### Results for films with (110) faces: mean nearest-neighbour distance, density of states near the Fermi level and surface energy

PBEsol calculations in SIESTA gave the mean nearest-neighbour distance, density of states near the Fermi level and surface energy listed here for 14 films with (110) faces.

```
crystal        crystal structure    film  mean nearest-neighbour distance (Å)  DOS within 0.2 eV of the Fermi level (states/eV per atom)  surface energy (J/m²)
AlRu(110)              CsCl type  16.8 Å                                2.577                                                      0.886                  2.691
Cu(110)                      fcc   5.1 Å                                2.462                                                      0.346                  2.405
TiNbCu2(110)                P4mm   4.4 Å                                2.535                                                      1.148                  2.292
TaAlNiRu(110)               P4mm   6.3 Å                                2.535                                                      0.835                  2.280
ZnRu2Ge(110)              P4/mmm   6.3 Å                                2.533                                                      1.219                  2.006
TiVCN(110)                P4/mmm   4.1 Å                                2.004                                                      0.470                  1.786
RuO2(110)               I4_1/amd   5.4 Å                                1.883                                                      1.122                  1.717
CdO(110)               rock salt   9.9 Å                                2.283                                                      0.183                  1.600
LiIn2Ru(110)             Heusler   6.8 Å                                2.762                                                      0.571                  1.191
LaAlGe(110)               I4_1md   7.7 Å                                2.698                                                      0.503                  1.167
LiTiO2(110)               P4/mmm  10.5 Å                                1.973                                                      0.255                  0.993
LiAg2Sn(110)             Heusler   9.3 Å                                2.782                                                      0.290                  0.855
LiMgSn(110)         half-Heusler   9.0 Å                                2.777                                                      0.540                  0.476
AgSe(110)            zinc blende   8.3 Å                                2.561                                                      1.204                  0.350
```

The density of states near the Fermi level ranged from 0.183 states/eV per atom for CdO(110) to 1.219 states/eV per atom for ZnRu2Ge(110). Sorting by surface energy gave no clear order in density of states near the Fermi level. Crystals that contain ruthenium, 5 in all, averaged 0.927 states/eV per atom in density of states near the Fermi level, against 0.549 states/eV per atom for the remaining ones.